Crystals of three elements: maximum atomic spin moment and band gap

The maximum atomic spin moment and band gap of 9 crystals of three elements were calculated with PBE+D2 in Quantum ESPRESSO 7.5 and are gathered in the table that follows. The geometries are taken from an earlier relaxation carried out with rev-vdW-DF2. The column of mean atomic masses is derived from the formulas and is independent of the calculations.

```
crystal   structure  mean atomic mass (u)  max. spin moment of an atom (μB)  band gap (eV)
MnPS3          C2/m                  36.4                              2.00            0.3
MnPTe3         C2/m                  93.7                              2.63            0.0
VTeSe         P-3m1                  85.8                              0.81            0.0
NiPS3          C2/m                  37.2                              1.11            0.4
Mn2Sb2O5      P-3m1                  48.2                              4.12            0.0
CrSBr          Pmmn                  54.7                              2.71            0.3
CoH2O2        P-3m1                  18.6                              2.56            0.0
MnH2O2        P-3m1                  17.8                              4.20            0.6
NiH2O2        P-3m1                  18.5                              1.60            1.0
```

No crystal here exceeds MnH2O2 in maximum atomic spin moment, and none falls below VTeSe, whose value of 0.81 μB compares with 4.20 μB for MnH2O2. No consistent pattern links the maximum atomic spin moment to the mean atomic mass among these crystals. Averaged over the 4 crystals that contain manganese, the maximum atomic spin moment is 3.24 μB, against 1.76 μB for the rest.